The outward shift of the neighbours, defect formation energy and maximum shift of a host atom of tungsten vacancies

For 9 tungsten vacancies, the table gives the outward shift of the neighbours, defect formation energy and maximum shift of a host atom as calculated with r2SCAN in VASP 6.6.1.

```
crystal   crystal structure                                     defect  mean outward shift of neighbours (Å)  defect formation energy (eV)  max. shift of a host atom (Å)
WMo               CsCl type                W vacancy, cell of 31 atoms                                 −0.01                           3.4                          0.029
TaW2CN2                P3m1  W vacancy (next to 6 N), cell of 23 atoms                                  0.06                           0.1                          0.132
W4MoSi10               Immm  W vacancy (site 1 of 2), cell of 29 atoms                                 −0.04                           3.7                          0.060
W                       bcc                W vacancy, cell of 31 atoms                                 −0.02                           3.7                          0.027
W3MoSi8                P2/m  W vacancy (site 1 of 2), cell of 23 atoms                                 −0.05                           3.5                          0.074
Rb2WCl6               Fm-3m                W vacancy, cell of 35 atoms                                  0.49                           3.0                          0.531
WMoSiC                 P3m1                W vacancy, cell of 35 atoms                                  0.10                           3.1                          0.184
WO3                 P-42_1m                W vacancy, cell of 31 atoms                                 −0.34                          13.8                          2.268
Ir3W               P6_3/mmc                W vacancy, cell of 23 atoms                                  0.00                           1.2                          0.038
```

In the table, the largest outward shift of the neighbours belongs to the W vacancy in Rb2WCl6 (0.49 Å) and the smallest outward shift of the neighbours to the W vacancy in WO3 (−0.34 Å). Where the defect formation energy is higher, the outward shift of the neighbours is mostly smaller. An exception is the W vacancy in Rb2WCl6: its defect formation energy is higher than that of the W vacancy in TaW2CN2 (3.0 eV against 0.1 eV), yet its outward shift of the neighbours is larger (0.49 Å against 0.06 Å). The defects carry no charge, and their energies assume exchange of atoms with the pure elements.